# Calculated transverse speed of sound, maximum zone-centre phonon frequency without LO shift and elastic constant C13 of crystals of space group I-42m

Using GPAW and PBEsol, we calculated the transverse speed of sound, maximum zone-centre phonon frequency without LO shift and elastic constant C13 of 8 crystals of space group I-42m, and the table that follows lists them for each crystal.

| crystal | transverse speed of sound (km/s) | max. phonon at Γ, no LO shift (cm⁻¹) | C13 (GPa) |
|---|---|---|---|
| Ga2CdSiAs4 | 2.690 | 385 | 52.78 |
| Ga2CdGeAs4 | 2.534 | 268 | 49.96 |
| Ga2CdPbAs4 | 2.145 | 240 | 46.15 |
| B4Sb2AsP | 4.463 | 701 | 69.78 |
| Ga2CdSnAs4 | 2.380 | 244 | 48.26 |
| NaMg2AlSe4 | 1.857 | 360 | 37.41 |
| AlCd2CuTe4 | 1.814 | 296 | 41.49 |
| TiAg4S4 | 1.485 | 391 | 46.54 |

On the whole, the elastic constant C13 rises along with the transverse speed of sound: where the transverse speed of sound is higher, the elastic constant C13 is usually higher too. Not every pair follows the trend. Compare NaMg2AlSe4 and TiAg4S4: the transverse speed of sound is 1.857 km/s for NaMg2AlSe4 and 1.485 km/s for TiAg4S4, while the elastic constant C13 is 37.41 GPa and 46.54 GPa, so here the elastic constant C13 is lower for the crystal whose transverse speed of sound is higher. The elastic constant C13 ranges from 37.41 GPa for NaMg2AlSe4 up to 69.78 GPa for B4Sb2AsP. If we follow one element down its group of the periodic table, keeping the rest fixed, the elastic constant C13 falls at each step: Ga2CdSiAs4 52.78 GPa, Ga2CdGeAs4 49.96 GPa, Ga2CdSnAs4 48.26 GPa, Ga2CdPbAs4 46.15 GPa.